We calculated the change in volume per atom, maximum gap near the Fermi level and distance to the site's neighbours for 16 point defects in crystals that contain barium and collected the results in the table below. The method was r2SCAN, and the program was VASP 6.6.1.

```
crystal     crystal structure                      defect  change in volume (%)  max. gap near the Fermi level (eV)  mean distance to neighbours (Å)
BaTe2                  I4/mcm                    12.5% Cs                  2.05                               0.831                            3.772
BaClF                  P4/nmm   I-doped, cell of 24 atoms                  3.50                               5.425                            3.433
BaCl2                fluorite                       25% K                  0.33                               5.964                            3.223
Ba2ZrHfO6              P4/mmm  Sr-doped, cell of 30 atoms                 -0.67                               3.861                            2.930
BaMg2Bi2                P-3m1  Sb-doped, cell of 30 atoms                 -0.42                               1.093                            2.915
Ba3Zr2O7               I4/mmm   F-doped, cell of 24 atoms                  0.54                               3.896                            2.339
Ba2ScNbO6               Fm-3m  La-doped, cell of 40 atoms                  4.24                               3.095                            2.297
BaHf2SnO6                Pmm2                     16.7% F                  1.14                               1.980                            2.173
Ba2SrHf3O9               Cmmm                     5.56% F                  0.41                               4.252                            2.165
Ba2ZrSnO6              P4/mmm                     16.7% N                  1.91                               2.567                            2.114
Ba2SrSn3O9              P-3m1   N-doped, cell of 30 atoms                  0.77                               0.743                            2.097
Ba2NbFeO6               Fm-3m  Sn-doped, cell of 40 atoms                 -0.23                               0.634                            2.086
Ba2HfO4                I4/mmm   V-doped, cell of 35 atoms                 -1.81                               1.325                            1.978
K2BaMgP2O8              P-3m1  Bi-doped, cell of 42 atoms                  5.02                               3.515                            1.969
Ba2HfTiO6                Amm2  Ni-doped, cell of 40 atoms                 -0.87                               1.609                            1.877
BaSnP2O8                 C2/m                      25% Si                  1.55                               4.193                            1.619
```

We looked for a trend between the change in volume per atom and the maximum gap near the Fermi level and did not find one in this table.